Crystals that contain aluminium: mean nearest-neighbour distance and density

We use UPET 0.3.1 with PET-OMAD-S to calculate the mean nearest-neighbour distance and density of 13 crystals that contain aluminium. The table shows the results. We obtain the mean atomic mass from the formula, not from the calculations.

| crystal | mean atomic mass (u) | mean nearest-neighbour distance (Å) | density (g/cm³) |
|---|---|---|---|
| Ta2AlCu (Pmmm) | 113 | 2.721 | 12.2 |
| Al3W (I4/mmm) | 66 | 2.688 | 7.4 |
| AlIn2Sb2P (Imm2) | 89 | 2.622 | 5.0 |
| AlIn2As3 (Cc) | 80 | 2.517 | 5.1 |
| Al4Ni3Rh (Im-3m) | 48 | 2.511 | 6.6 |
| AlGaCu2Se4 (P222_1) | 67 | 2.394 | 5.2 |
| Al4GaSbP4 (Cm) | 42 | 2.393 | 3.2 |
| Al3GaAs2P2 (R3m) | 45 | 2.387 | 3.5 |
| AlGaInP3 (P3m1) | 51 | 2.386 | 3.8 |
| Hf3AlC (Cmcm) | 115 | 2.379 | 11.2 |
| AlGa2P3 (Imm2) | 43 | 2.357 | 3.5 |
| Al3Ga2P4N (Cm) | 36 | 2.186 | 3.3 |
| YAlGa2N4 (Pm) | 39 | 1.941 | 5.1 |

Most crystals follow one pattern here: the higher the mean atomic mass, the higher the density. Compared with Al4Ni3Rh, AlIn2Sb2P goes against the trend. It has a higher mean atomic mass, 89 u instead of 48 u, and still its density of 5.0 g/cm³ is lower than the 6.6 g/cm³ of Al4Ni3Rh. The larger volume per atom of AlIn2Sb2P accounts for its lower density. It amounts to 29.28 Å³, compared with 12.18 Å³ for Al4Ni3Rh. Because density is mean atomic mass over volume per atom, this outweighs the heavier atoms of AlIn2Sb2P.